For 13 crystals that contain vanadium, the degree of spin polarisation near the Fermi level, maximum atomic spin moment and density of states near the Fermi level were calculated with VASP at the optB88-vdW level. The results are given in the table. Prior to these calculations, the structures were relaxed with PBEsol. The mean atomic mass is not a result of the calculations but follows directly from the chemical formula.

```
crystal     structure  degree of spin polarisation (%)  max. spin moment of an atom (μB)  mean atomic mass (u)  DOS within 0.2 eV of the Fermi level (states/eV per atom)
SrVSb2         I4/mmm                             19.6                             0.448                    96                                                       0.66
Hf2VRu3Si3       Amm2                             10.9                             0.760                    88                                                       0.63
VNF              Cmmm                             55.7                             0.881                    28                                                       0.37
VMnB2            Amm2                             33.0                             1.334                    32                                                       0.70
Zr2VRu3Si3       Amm2                              9.8                             0.744                    69                                                       0.64
VCo2             Immm                             34.3                             0.661                    56                                                       1.45
VSbO4           I-4m2                             68.3                             1.631                    39                                                       0.34
LaYV2O6         P-3m1                             63.7                             1.621                    43                                                       0.46
Ta2VRu3Si3       Amm2                              2.3                             0.332                    89                                                       0.76
VAlN2           P-4m2                             50.7                             1.527                    26                                                       0.62
V2MnFe         P4/mmm                             42.6                             0.616                    53                                                       0.95
SrVBi2         I4/mmm                             45.5                             2.550                   139                                                       0.55
VAu2             Immm                             69.2                             1.538                   148                                                       1.08
```

Of all entries, SrVBi2 has the largest maximum atomic spin moment and Ta2VRu3Si3 the smallest, with 2.550 μB and 0.332 μB respectively. Where the maximum atomic spin moment is larger, the degree of spin polarisation near the Fermi level is mostly higher too.

Not every pair fits. For Hf2VRu3Si3 the maximum atomic spin moment is 0.760 μB and the degree of spin polarisation near the Fermi level is 10.9 %. For V2MnFe they are 0.616 μB and 42.6 %. The degree of spin polarisation near the Fermi level of Hf2VRu3Si3 is lower, although its maximum atomic spin moment is larger. The 3 crystals that contain silicon have a mean maximum atomic spin moment of 0.612 μB, while the mean for the others is 1.281 μB. Such calculations leave open whether all of these crystals can be produced, and some of them exist only on paper.